For 7 crystals of space group Pc that contain germanium, the lattice parameter a, lattice parameter b and density were calculated in GPAW 26.7.0 at the PBEsol level and are listed below. Mean atomic mass in the table comes from the chemical formula, not from the calculations.

| crystal | a (Å) | mean atomic mass (u) | b (Å) | density (g/cm³) |
|---|---|---|---|---|
| YTaSiGe | 7.700 | 92.64 | 5.3364 | 8.55 |
| ZnCdSiGeO6 | 5.034 | 37.45 | 5.1230 | 6.65 |
| Fe2GeSeS2 | 5.713 | 54.57 | 5.6337 | 6.38 |
| Zn2GeSnN4 | 5.331 | 47.27 | 5.6474 | 6.36 |
| Zn2SiGeN4 | 5.116 | 35.94 | 6.3360 | 5.51 |
| GeSeS | 6.160 | 61.22 | 8.0421 | 4.05 |
| Mg2SiGeN4 | 5.097 | 25.67 | 5.3998 | 3.78 |

At the top of the lattice parameter a range sits YTaSiGe with 7.700 Å. At the bottom is ZnCdSiGeO6 with 5.034 Å. Mean atomic mass and lattice parameter a tend to rise together here, with some exceptions. Against the tendency, ZnCdSiGeO6 shows a higher mean atomic mass than Zn2SiGeN4 (37.45 u vs. 35.94 u), while its lattice parameter a is smaller (5.034 Å vs. 5.116 Å).